Computed formation energy and volume per atom for crystals that contain barium

For this table we took 19 crystals that contain barium and ran MACE-MPA-0 calculations in MACE 0.3.16 to get their formation energy and volume per atom. Unlike the other columns, the mean atomic mass needed no calculation, since the formula fixed it.

| crystal | structure | formation energy (eV/atom) | mean atomic mass (u) | volume per atom (Å³) |
|---|---|---|---|---|
| Ba3ZnP2S | P4/mmm | -1.209 | 81.63 | 33.81 |
| Ba2ScBiO6 | Fm-3m | -2.557 | 62.46 | 15.29 |
| BaSr2Sn3O9 | Cmmm | -2.336 | 54.18 | 14.13 |
| Ba2SrPbO | P4/mmm | -1.429 | 117.10 | 32.15 |
| Ba2CdHgO4 | Pmn2_1 | -1.747 | 81.46 | 18.32 |
| Ba3HfGeO7 | I4mm | -2.867 | 64.59 | 15.30 |
| Ba4ZrHfTi2O12 | I4/mmm | -3.325 | 55.34 | 14.16 |
| BaCaTi2O6 | P4mm | -3.226 | 36.91 | 12.89 |
| Ba2HgB2O6 | R-3m | -2.378 | 53.90 | 14.72 |
| BaMnBiP | I4/mmm | -0.539 | 108.06 | 27.07 |
| Ba8P4H2O | I4/mmm | -1.082 | 82.70 | 30.24 |
| Ba3Sc2HfO9 | P-3m1 | -3.132 | 54.96 | 14.91 |
| BaCO3 | R32 | -2.397 | 39.47 | 17.64 |
| BaCaSn2O6 | Imm2 | -2.326 | 51.08 | 13.87 |
| KBaZrNbO6 | F-43m | -3.001 | 45.66 | 14.43 |
| BaLaPbPO6 | F-43m | -2.462 | 61.04 | 14.00 |
| BaZr2PbO6 | Pmm2 | -2.983 | 62.30 | 15.35 |
| BaZrAl4Ge4 | P2/m | -0.245 | 62.70 | 22.00 |
| BaSrCa2Sb2O | I4mm | -1.693 | 80.66 | 29.54 |

We saw mean atomic mass follow volume per atom in the main, so that a larger volume per atom usually went with a higher mean atomic mass. One exception was BaCO3 against BaLaPbPO6. BaCO3 had the larger volume per atom (17.64 Å³ against 14.00 Å³), yet its mean atomic mass was lower, 39.47 u against 61.04 u. We grouped together the 16 crystals that contain oxygen. Their volume per atom averaged 17.93 Å³, while the other crystals averaged 27.63 Å³. Ba3ZnP2S stood out with the largest volume per atom of the set, 33.81 Å³, and BaCaTi2O6 with the smallest volume per atom, 12.89 Å³.